Density and mean nearest-neighbour distance of crystals of three elements

We report the density and mean nearest-neighbour distance of 7 crystals of three elements, calculated at the PBEsol level with VASP. We list the mean atomic mass for reference. It follows from the formula.

| crystal | density (g/cm³) | mean nearest-neighbour distance (Å) | mean atomic mass (u) |
|---|---|---|---|
| ZrTi3S8 (Cm) | 3.353 | 2.33 | 41 |
| CoAgGe2 (Pmc2_1) | 8.561 | 2.40 | 78 |
| K3NaF4 (Pm-3m) | 2.566 | 2.60 | 27 |
| GdScFe4 (F-43m) | 8.288 | 2.61 | 71 |
| TiAl8Ag3 (C222) | 4.639 | 2.69 | 49 |
| MgPb7S8 (P2/m) | 7.269 | 2.83 | 108 |
| BaHgBi (P-6m2) | 8.627 | 3.21 | 182 |

Among these crystals, BaHgBi has the highest density (8.627 g/cm³) and K3NaF4 the lowest (2.566 g/cm³). As a general tendency, the density is higher in crystals whose mean atomic mass is higher. An exception appears for MgPb7S8 and CoAgGe2, where MgPb7S8 has the higher mean atomic mass (108 u against 78 u) but a lower density (7.269 g/cm³ against 8.561 g/cm³). Comparing MgPb7S8 and CoAgGe2, the heavier atoms of MgPb7S8 are more than offset by the room they occupy: the volume per atom is 24.72 Å³ against 15.13 Å³. This is why MgPb7S8 is less dense.